Net spin moment per atom and degree of spin polarisation near the Fermi level of crystals that contain manganese

The table lists the net spin moment per atom and degree of spin polarisation near the Fermi level of 16 crystals that contain manganese, calculated with optB88-vdW in SIESTA. The crystal structures were relaxed with PBE before these calculations.

```
crystal	structure	net moment per atom (μB)	degree of spin polarisation (%)
Mn3CoNiPd	P4mm	2.238	4.7
MnFe7	Cmmm	2.007	45.3
MnFeCo2	Cmm2	1.866	17.8
MnFeNi2	Pmmm	1.847	44.5
MnFe3Ni3Pd	P4mm	1.760	52.9
MnCo2Pd	P4mm	1.708	31.8
MnCo2Pt	P4mm	1.659	18.8
MnRu	Cmmm	1.523	41.0
Mn2Ni2N	Cmmm	1.230	26.3
MnCo2Ni	P4mm	0.910	5.0
MnCrAlSb	P2_1	0.802	8.0
LiScMn2O4	P4/mmm	0.802	61.4
MnB2	P6/mmm	0.600	1.0
MnNiAs2	P-3m1	0.592	22.5
MnAl2Cu	P4/mmm	0.543	3.9
Mn3FeSi4	R3	0.339	44.7
```

No clear trend links the net spin moment per atom to the degree of spin polarisation near the Fermi level across these crystals. Averaged over the 3 crystals that contain palladium, the net spin moment per atom is 1.902 μB. For the rest it is 1.132 μB.